## Band gaps for a set of crystals that contain yttrium

The table lists the band gaps of 9 crystals that contain yttrium, calculated with WC in FLEUR MaX-R8.1. All structures were relaxed with LDA before these calculations. No calculation is involved in the mean atomic mass, which is determined by the formula.

```
crystal      structure  mean atomic mass (u)  band gap (eV)
NaYF4             R-3m                  31.3            7.1
Cs2YAgF6        P4/mmm                  57.7            0.9
Y2Sc4AlInN8       Fmmm                  38.2            0.5
YClO            P4/nmm                  46.8            4.7
Y2Sc3N5           R-3m                  38.3            0.0
YSe          rock salt                  83.9            0.0
YNbO4            P-4m2                  41.0            1.7
YSc2InN4          Pmm2                  43.7            0.7
YScN2             Pmmn                  40.5            0.0
```

The 4 crystals that contain scandium have a mean band gap of 0.3 eV, the others one of 2.9 eV. In these data, the band gap gives no clear indication of the mean atomic mass.